Listed below are 9 crystals that contain hafnium together with their volume per atom and density of states near the Fermi level, as obtained from calculations with SCAN in GPAW 26.7.0.

\begin{tabular}{lrrr}
\hline
crystal & structure & volume per atom (Å³) & DOS within 0.2 eV of the Fermi level (states/eV per atom) \\
\hline
HfAl3 & Cu3Au type & 16.623 & 0.422 \\
HfMoN2 & P-6m2 & 10.822 & 0.227 \\
HfRu3 & Cu3Au type & 14.910 & 1.062 \\
HfIr3 & Cu3Au type & 14.867 & 0.590 \\
HfN & rock salt & 11.445 & 0.295 \\
HfB2 & P6/mmm & 9.762 & 0.096 \\
HfP & P6\_3/mmc & 17.737 & 0.248 \\
LuZrHf2 & Pmm2 & 23.159 & 0.732 \\
HfC & rock salt & 12.351 & 0.123 \\
\hline
\end{tabular}

Ordering the crystals by density of states near the Fermi level shows that the volume per atom mostly follows. Those with a higher density of states near the Fermi level usually have a larger volume per atom. A counterexample is provided by HfIr3 and HfP. The former has the higher density of states near the Fermi level, 0.590 states/eV per atom as opposed to 0.248 states/eV per atom, but the smaller volume per atom, 14.867 Å³ as opposed to 17.737 Å³. The largest volume per atom in the table belongs to LuZrHf2 (23.159 Å³), whereas the smallest volume per atom is found for HfB2 (9.762 Å³).